Density of states near the Fermi level and change in volume per atom for a set of point defects in crystals that contain tantalum

Here we compare 6 point defects in crystals that contain tantalum. For each one the table gives the density of states near the Fermi level and change in volume per atom. The values come from PBE calculations in ABINIT.

| crystal | crystal structure | defect | DOS within 0.4 eV of the Fermi level (states/eV per atom) | change in volume (%) |
|---|---|---|---|---|
| TaWN2 | Pmc2_1 | 25% C | 0.245 | 0.655 |
| TaNb | P4/nmm | 25% Hf | 1.433 | 2.599 |
| Ta3Al5 | P4/mmm | 20% Si | 0.510 | -1.418 |
| Ta3Cr3W2N4 | P4mm | 25% C | 0.399 | 0.767 |
| TaNbC2 | P-6m2 | 25% O | 0.522 | -0.481 |
| TaWMo2P4 | Pmm2 | 25% As, −0.8% biaxial strain in the (001) plane | 0.382 | 2.205 |

At the top of the change in volume per atom scale stands TaNb with 25% Hf, with 2.599 %. At the bottom stands Ta3Al5 with 20% Si, with -1.418 %. We find no clear link between the density of states near the Fermi level and the change in volume per atom in these crystals.